This table holds band gap, volume per atom and density of 12 crystals that contain aluminium, each computed with LDA using CP2K 2026.2. Caveat: the calculations say nothing on whether all these crystals can be made, and some are paper crystals only.

\begin{tabular}{lrrrr}
\hline
crystal & structure & band gap (eV) & volume per atom (Å³) & density (g/cm³) \\
\hline
Al6PN5 & P-6m2 & 1.39 & 16.282 & 2.234 \\
Al4GaN5 & R3m & 2.83 & 10.382 & 3.962 \\
AlBN2 & R-3m & 2.81 & 6.604 & 4.136 \\
Al2In2SbP3 & Amm2 & 0.59 & 24.272 & 4.261 \\
AlGa2As2P & Imm2 & 1.13 & 21.415 & 4.488 \\
Al2Ga3InP3N3 & P31m & 0.00 & 15.534 & 4.569 \\
YAl2GaN4 & P-42m & 2.00 & 12.102 & 4.607 \\
Al3In2BN6 & Cm & 1.83 & 10.911 & 5.142 \\
ZrAl & Cmcm & 0.00 & 18.652 & 5.262 \\
AlSb & P4/mmm & 0.00 & 21.561 & 5.728 \\
AlIn3Bi2Sb2 & Cm & 0.00 & 33.613 & 6.378 \\
AlNi3 & Cu3Au type & 0.00 & 10.500 & 8.029 \\
\hline
\end{tabular}

In most cases a larger band gap comes with a lower density. The comparison between YAl2GaN4 and Al2In2SbP3 breaks the pattern. The band gap is 2.00 eV for YAl2GaN4 and 0.59 eV for Al2In2SbP3, but the density of YAl2GaN4, 4.607 g/cm³, is higher than the 4.261 g/cm³ found for Al2In2SbP3. Averaged over the 6 crystals that contain nitrogen, the band gap is 1.81 eV, against 0.29 eV for the remaining ones.